Using PBE0 in the unnamed code, density, volume per atom and band gap were calculated for 15 crystals of two elements, and the table gives the results. Only the formula is needed for the mean atomic mass, so this column is not a calculated result.

| crystal | structure | density (g/cm³) | volume per atom (Å³) | mean atomic mass (u) | band gap (eV) |
|---|---|---|---|---|---|
| PbSe | rock salt | 8.073 | 29.4 | 143 | 1.3 |
| PbS | WC type | 7.388 | 26.9 | 120 | 1.1 |
| SrTe | rock salt | 4.741 | 37.7 | 108 | 3.1 |
| CdSe | NiAs type | 6.822 | 23.3 | 96 | 1.4 |
| CdS | wurtzite | 4.721 | 25.4 | 72 | 2.8 |
| CaSe | CsCl type | 4.117 | 24.0 | 60 | 2.2 |
| KBr | rock salt | 2.674 | 37.0 | 60 | 6.2 |
| BaF2 | fluorite | 4.886 | 19.9 | 58 | 9.5 |
| ZrS2 | CdI2 type | 3.767 | 22.8 | 52 | 2.4 |
| SiGe | wurtzite | 3.927 | 21.3 | 50 | 1.6 |
| TiS2 | CdI2 type | 3.217 | 19.3 | 37 | 1.2 |
| K2S | antifluorite | 1.797 | 34.0 | 37 | 4.0 |
| MgS | wurtzite | 2.064 | 22.7 | 28 | 5.2 |
| NaH | P6_3/mmc | 1.220 | 16.3 | 12 | 5.0 |
| MgH2 | rutile | 1.447 | 10.1 | 9 | 5.6 |

The volume per atom is largest for SrTe (37.7 Å³) and smallest for MgH2 (10.1 Å³). Crystals with a higher mean atomic mass mostly have a larger volume per atom as well, though not without exceptions. CdSe runs against this: its mean atomic mass is higher than that of K2S (96 u against 37 u), yet its volume per atom, 23.3 Å³, is smaller than the 34.0 Å³ of K2S.